## Computed minimum direct gap and ionisation energy, films that contain sulfur

We calculate the minimum direct gap and ionisation energy of 11 films that contain sulfur with PBEsol, using Quantum ESPRESSO, and collect the results in the table below.

```
crystal	crystal structure	film	minimum direct gap (eV)	ionisation energy (eV)
Y6Sc3Al3S4O14(11-20)	–	8 Å, S at the surface	3.1	7.191
MgS(001)	rock salt	12.9 Å	3.1	5.507
Mg2Zn2SeS3(11-20)	P3m1	7.9 Å	2.7	6.121
ZrHfSO3(010)	–	10 Å, S at the surface	2.4	6.994
CdS(110)	zinc blende	8.2 Å	1.6	5.977
AgGaS2(110)	I-42d	12.0 Å	1.6	5.978
Zn2HgSeS2(100)	Imm2	7.9 Å	1.5	5.741
BaCaS2(11-20)	R-3m	6.3 Å	1.4	3.710
Zn5TeS4(100)	I-4m2	7.8 Å	1.4	5.043
Pb6SeS5(10-10)	P-3m1	10.9 Å	0.7	4.834
Ga4CdSb4S(11-20)	R3m	6.4 Å	0.5	4.803
```

Most crystals that have a higher ionisation energy also show a larger minimum direct gap. Compare AgGaS2(110) with MgS(001): AgGaS2(110) has the higher ionisation energy, 5.978 eV against 5.507 eV, while its minimum direct gap of 1.6 eV is smaller than the 3.1 eV of MgS(001).